The following table gives quasiparticle mass enhancement, maximum lasting d-shell moment and maximum instantaneous d-shell moment for 12 crystals that contain titanium. The values were obtained with PBEsol+DMFT, as implemented in w2dynamics 1.1.5 on the bands of Quantum ESPRESSO 7.5. The structures used here had been relaxed with r2SCAN in a previous step. The DMFT results are for the paramagnetic state at 600 K.

<table>
<tr><th>crystal</th><th>mass enhancement</th><th>max. lasting moment of a d shell (μB)</th><th>max. instantaneous moment of a d shell (μB)</th></tr>
<tr><td>TiVS4 (I4_1md)</td><td>1.397</td><td>0.6</td><td>1.873</td></tr>
<tr><td>TiCoN2 (P3m1)</td><td>1.812</td><td>0.7</td><td>1.703</td></tr>
<tr><td>TiAu4 (I4/m)</td><td>1.300</td><td>0.4</td><td>1.686</td></tr>
<tr><td>TiCu (P4/nmm)</td><td>1.133</td><td>0.1</td><td>1.667</td></tr>
<tr><td>TiTaCu (P4/nmm)</td><td>1.088</td><td>0.1</td><td>1.641</td></tr>
<tr><td>TiTa2Si2 (P4/mbm)</td><td>1.071</td><td>0.1</td><td>1.592</td></tr>
<tr><td>Ti2Co3Pt2Ir (C2/m)</td><td>1.677</td><td>0.5</td><td>1.589</td></tr>
<tr><td>TiS (WC type)</td><td>1.193</td><td>0.1</td><td>1.580</td></tr>
<tr><td>TiRu (CsCl type)</td><td>1.116</td><td>0.0</td><td>1.555</td></tr>
<tr><td>Ti4C3O (Cmmm)</td><td>1.120</td><td>0.1</td><td>1.500</td></tr>
<tr><td>TiSe2 (I4_1/amd)</td><td>1.082</td><td>0.1</td><td>1.496</td></tr>
<tr><td>ZrTiCN (R3m)</td><td>1.079</td><td>0.0</td><td>1.471</td></tr>
</table>

Crystals with a larger maximum lasting d-shell moment mostly have a larger quasiparticle mass enhancement as well. TiTa2Si2 and TiRu run against this tendency. The maximum lasting d-shell moment is 0.1 μB for TiTa2Si2 and 0.0 μB for TiRu, but the quasiparticle mass enhancement of TiTa2Si2, 1.071, is smaller than that of TiRu, 1.116. TiCoN2 shows the largest quasiparticle mass enhancement in the table, 1.812, while TiTa2Si2 shows the smallest, 1.071.